Computed density of states near the Fermi level and work function across films that contain titanium

Below are 7 films that contain titanium with their density of states near the Fermi level and work function, as calculated using Quantum ESPRESSO 7.5 with PBE. Structures used here had been relaxed beforehand with LDA.

| crystal | crystal structure | film | DOS within 0.2 eV of the Fermi level (states/eV per atom) | work function (eV) |
|---|---|---|---|---|
| TiMoN2(11-20) | P-3m1 | 9.9 Å | 0.470 | 3.406 |
| Ti3Pb(0001) | P6_3/mmc | 9.4 Å | 1.512 | 4.235 |
| Ti2Ag(001) | – | 12 Å, Ti at the surface | 1.560 | 4.029 |
| HfTiAg(001) | – | 12 Å, Hf at the surface | 1.057 | 4.193 |
| TiO(10-10) | P-62m | 11.4 Å | 0.562 | 3.672 |
| Ti3MoN2(100) | Imm2 | 4.1 Å | 0.806 | 3.412 |
| TiMo(110) | – | 9 Å, Ti at the surface | 1.564 | 4.583 |

Where density of states near the Fermi level is higher, work function is usually larger too. Compare Ti2Ag(001) with Ti3Pb(0001). The density of states near the Fermi level of Ti2Ag(001) is higher (1.560 states/eV per atom against 1.512 states/eV per atom), yet its work function (4.029 eV) is smaller than that of Ti3Pb(0001) (4.235 eV). At the top of the work function range sits TiMo(110) with 4.583 eV. At the bottom is TiMoN2(11-20) with 3.406 eV.